Calculated mean nearest-neighbour distance, formation energy and density for crystals that contain niobium

Calculated with PBE in VASP 6.6.1: mean nearest-neighbour distance, formation energy and density for 12 crystals that contain niobium. The mean atomic mass column comes from the formula, not from the calculations.

```
crystal                 mean nearest-neighbour distance (Å)  formation energy (eV/atom)  density (g/cm³)  mean atomic mass (u)
NbSi2Ge4Pb (Pm)                                       2.522                      0.2021             6.05                    81
Sr4TaNbAl2O12 (I4/mmm)                                2.101                     -3.0014             5.84                    44
Hf3NbS8 (P-4m2)                                       2.517                     -1.1103             6.13                    74
NbVSiC (R3m)                                          2.225                     -0.4297             5.88                    46
NbBiN2Cl2 (Cmmm)                                      2.258                     -0.3596             5.78                    67
Zr3NbN4 (Imma)                                        2.253                     -1.5636             7.44                    53
YMg4NbO8 (I-4)                                        1.914                     -2.7178             3.33                    29
NbAl8CuRh2 (Cmmm)                                     2.589                     -0.3151             4.44                    48
Sr2HfNbO6 (I4/m)                                      2.169                     -3.0973             6.61                    54
Zr2TaNb2N5 (Imm2)                                     2.222                     -1.2824             9.09                    62
NbAl12 (Im-3)                                         2.774                     -0.0845             3.07                    32
NbInBi (Cc)                                           2.909                      0.0425             9.57                   139
```

The formation energy of NbSi2Ge4Pb, 0.2021 eV/atom, is the highest in the table. That of Sr2HfNbO6, -3.0973 eV/atom, is the lowest. On the whole, mean nearest-neighbour distance follows formation energy: the higher the formation energy, the larger the mean nearest-neighbour distance, with exceptions.

NbSi2Ge4Pb and NbAl12 go against this: NbSi2Ge4Pb has the higher formation energy (0.2021 eV/atom against -0.0845 eV/atom) but the smaller mean nearest-neighbour distance (2.522 Å against 2.774 Å). Crystals that contain oxygen (3 of them) average -2.9388 eV/atom in formation energy. The others average -0.5445 eV/atom.

Some of these crystals exist only on paper, and calculations of this kind do not show which ones can be made.